The table below lists the volume per atom and minimum direct gap of 15 crystals that contain nitrogen, which we calculate with PBEsol in VASP 6.6.1.

| crystal | volume per atom (Å³) | minimum direct gap (eV) |
|---|---|---|
| Al7GaN8 (Cmmm) | 8.422 | 3.758 |
| Al2GaBN4 (Pmm2) | 9.425 | 2.920 |
| MgMoN2 (P6_3/mmc) | 9.558 | 1.641 |
| GaAl3N4 (Pmm2) | 10.111 | 2.504 |
| HfSi5N8 (I-4) | 10.472 | 3.424 |
| ScGaBN3 (P-3m1) | 10.621 | 0.733 |
| Pt2PN3 (P2_1) | 10.802 | 0.566 |
| GaIn2N3 (Immm) | 11.574 | 0.402 |
| SrTaNO2 (I4/mcm) | 12.835 | 0.778 |
| BaBe2N2 (I4/mcm) | 13.157 | 1.302 |
| Y3In4N7 (C2/m) | 13.305 | 1.288 |
| HfMoN2O2 (C2/m) | 13.639 | 1.036 |
| YInN2 (R3m) | 16.681 | 0.833 |
| Ag4BrN (P-43m) | 22.943 | 0.391 |
| Rb2Hf2Au2PN3 (Fmm2) | 24.654 | 0.684 |

Of all crystals in the table, Rb2Hf2Au2PN3 has the largest volume per atom (24.654 Å³) and Al7GaN8 the smallest (8.422 Å³). The table shows a tendency for volume per atom to fall where minimum direct gap rises. One departure is seen for HfMoN2O2, whose minimum direct gap of 1.036 eV is larger than the 0.566 eV of Pt2PN3, while its volume per atom of 13.639 Å³ is larger than the 10.802 Å³ of Pt2PN3.